## A survey of bulk modulus, volume per atom, elastic constant C44 and elastic constant C11 in crystals that contain tungsten

Using UPET with PET-MAD-S 1.6, the bulk modulus, volume per atom, elastic constant C44 and elastic constant C11 were calculated for 10 crystals that contain tungsten, and the results are gathered in the table.

```json
[
  {"crystal": "Ta2WN3", "structure": "P-62m", "bulk modulus (GPa)": 328.5, "volume per atom (Å³)": 11.21, "C44 (GPa)": 174.38, "C11 (GPa)": 546},
  {"crystal": "ZrWMo4N6", "structure": "P3m1", "bulk modulus (GPa)": 295.0, "volume per atom (Å³)": 10.37, "C44 (GPa)": 235.43, "C11 (GPa)": 446},
  {"crystal": "Ta3WC4", "structure": "Pm-3m", "bulk modulus (GPa)": 284.8, "volume per atom (Å³)": 10.88, "C44 (GPa)": 101.53, "C11 (GPa)": 652},
  {"crystal": "V3WC4", "structure": "P-3m1", "bulk modulus (GPa)": 256.9, "volume per atom (Å³)": 9.52, "C44 (GPa)": 206.33, "C11 (GPa)": 514},
  {"crystal": "WP", "structure": "WC type", "bulk modulus (GPa)": 253.3, "volume per atom (Å³)": 14.52, "C44 (GPa)": 158.61, "C11 (GPa)": 374},
  {"crystal": "TiRu2W", "structure": "P4/mmm", "bulk modulus (GPa)": 213.9, "volume per atom (Å³)": 14.61, "C44 (GPa)": 92.74, "C11 (GPa)": 376},
  {"crystal": "TaWMo3P5", "structure": "P3m1", "bulk modulus (GPa)": 200.6, "volume per atom (Å³)": 14.70, "C44 (GPa)": 150.53, "C11 (GPa)": 321},
  {"crystal": "WMo2S9", "structure": "P-3m1", "bulk modulus (GPa)": 104.9, "volume per atom (Å³)": 25.35, "C44 (GPa)": 60.79, "C11 (GPa)": 147},
  {"crystal": "CsW2S6", "structure": "Fd-3m", "bulk modulus (GPa)": 76.4, "volume per atom (Å³)": 27.00, "C44 (GPa)": 47.46, "C11 (GPa)": 126},
  {"crystal": "K2AgWCl6", "structure": "Fm-3m", "bulk modulus (GPa)": 32.0, "volume per atom (Å³)": 26.49, "C44 (GPa)": 6.38, "C11 (GPa)": 57}
]
```

At one end of the range sits Ta3WC4, with an elastic constant C11 of 652 GPa. At the other end is K2AgWCl6, with 57 GPa. Broadly, crystals with a higher bulk modulus also tend to have a higher elastic constant C11. Ta2WN3 does not fit this tendency: its bulk modulus is higher than that of Ta3WC4 (328.5 GPa against 284.8 GPa), yet its elastic constant C11 is lower (546 GPa against 652 GPa). The mean elastic constant C11 is 506 GPa among the 3 crystals that contain tantalum and 291 GPa among the rest.